**Calculated maximum zone-centre phonon frequency without LO shift, minimum optical phonon frequency and mean nearest-neighbour distance of crystals that contain silicon**

Calculated values of maximum zone-centre phonon frequency without LO shift, minimum optical phonon frequency and mean nearest-neighbour distance are tabulated for 14 crystals that contain silicon. The method is PBE and the program VASP.

| crystal | structure | max. phonon at Γ, no LO shift (cm⁻¹) | min. optical phonon at Γ (cm⁻¹) | mean nearest-neighbour distance (Å) |
|---|---|---|---|---|
| Ni6MoSi6 | P6/mmm | 460.1 | -71 | 2.38 |
| Ba3SiSe | Pm-3m | 183.6 | -86 | 3.33 |
| Ru2ReSi | Heusler | 215.8 | 59 | 2.62 |
| Si5Ge | P31m | 487.4 | 90 | 2.37 |
| Si3Pb2C5 | C2 | 793.9 | 116 | 1.97 |
| NbSiC2 | P-4m2 | 676.2 | 195 | 1.97 |
| SiGe7 | Amm2 | 363.3 | 53 | 2.46 |
| Ta2ZnSi | Pmmm | 319.5 | -46 | 2.80 |
| CeNi2SiGe | I4mm | 336.8 | 73 | 2.49 |
| Co2NiSi6 | I4/mmm | 397.7 | 144 | 2.31 |
| WSiO4 | P-42_1m | 847.0 | -144 | 1.82 |
| In2Si2O7 | C2/m | 1109.9 | 103 | 1.73 |
| Si2Ge3SnN8 | Pm | 1000.7 | 91 | 1.81 |
| Si7Sn | Pm | 487.0 | 40 | 2.39 |

The maximum zone-centre phonon frequency without LO shift tends to fall as the mean nearest-neighbour distance rises. Si7Sn and Co2NiSi6 go against this: Si7Sn has the larger mean nearest-neighbour distance (2.39 Å against 2.31 Å), yet its maximum zone-centre phonon frequency without LO shift is higher (487.0 cm⁻¹ against 397.7 cm⁻¹). Of all the entries, Ba3SiSe has the largest mean nearest-neighbour distance, at 3.33 Å. The smallest is that of In2Si2O7, at 1.73 Å. In the table of phonon frequencies, a negative entry denotes an imaginary frequency, and this indicates that the structure is not stable in this form.